For this exercise I calculated the maximum atomic spin moment and density of states near the Fermi level of 6 crystals that contain antimony with r2SCAN+rVV10, running VASP, and collected the results in the table below. Before these calculations, I relaxed the crystal structures with a different method, PBE+D3(BJ). Unlike the other columns, the mean atomic mass needs no calculation beyond the formula.

```
crystal   structure  mean atomic mass (u)  max. spin moment of an atom (μB)  DOS within 0.2 eV of the Fermi level (states/eV per atom)
VSbI4Cl4       Pmmm                    82                             1.178                                                      0.257
VSbS4         P-6m2                    50                             1.133                                                      0.306
VSbTe4        P-6m2                   114                             1.302                                                      0.416
VSbAs2I2      P-6m2                    96                             1.176                                                      0.523
VSbSe4         P3m1                    81                             1.515                                                      0.598
FeSbS4         P3m1                    51                             2.097                                                      0.859
```

Of all entries, FeSbS4 has the highest density of states near the Fermi level, at 0.859 states/eV per atom, and VSbI4Cl4 the lowest, at 0.257 states/eV per atom. Crystals with a larger maximum atomic spin moment mostly have a higher density of states near the Fermi level as well. There are exceptions, such as VSbI4Cl4 and VSbS4: VSbI4Cl4 has the larger maximum atomic spin moment (1.178 μB against 1.133 μB), yet its density of states near the Fermi level is lower (0.257 states/eV per atom against 0.306 states/eV per atom). The maximum atomic spin moment of VSbI4Cl4 (1.178 μB) is close to that of VSbAs2I2 (1.176 μB). Their densities of states near the Fermi level, 0.257 states/eV per atom and 0.523 states/eV per atom, differ clearly.